# Crystals of two elements: minimum direct gap, effective electron mass and effective hole mass

For 8 crystals of two elements, the minimum direct gap, effective electron mass and effective hole mass were calculated with GLLB-SC, using GPAW, and the results are collected in the following table. The crystal structures had been relaxed with PBEsol before these calculations.

```
crystal	structure	minimum direct gap (eV)	electron mass (mₑ)	hole mass (mₑ)
Si3Ge	P3m1	1.138	0.282	0.23
Li3Bi	Fm-3m	1.896	0.340	0.26
ZnSe	P6_3mc	2.391	0.125	0.30
NaSi	C2/c	2.593	0.457	0.71
Ca3P2	P-3m1	3.065	0.603	0.56
SrS	rock salt	5.284	0.445	0.64
GeO2	P4_12_12	6.301	0.515	3.24
CO2	I-42d	12.088	1.071	1.63
```

The effective electron mass ranges from 0.125 mₑ for ZnSe to 1.071 mₑ for CO2. In general, a larger effective electron mass goes together with a larger minimum direct gap. Si3Ge and ZnSe form an exception: with effective electron mass values of 0.282 mₑ and 0.125 mₑ, the minimum direct gap of Si3Ge (1.138 eV) is smaller than that of ZnSe (2.391 eV).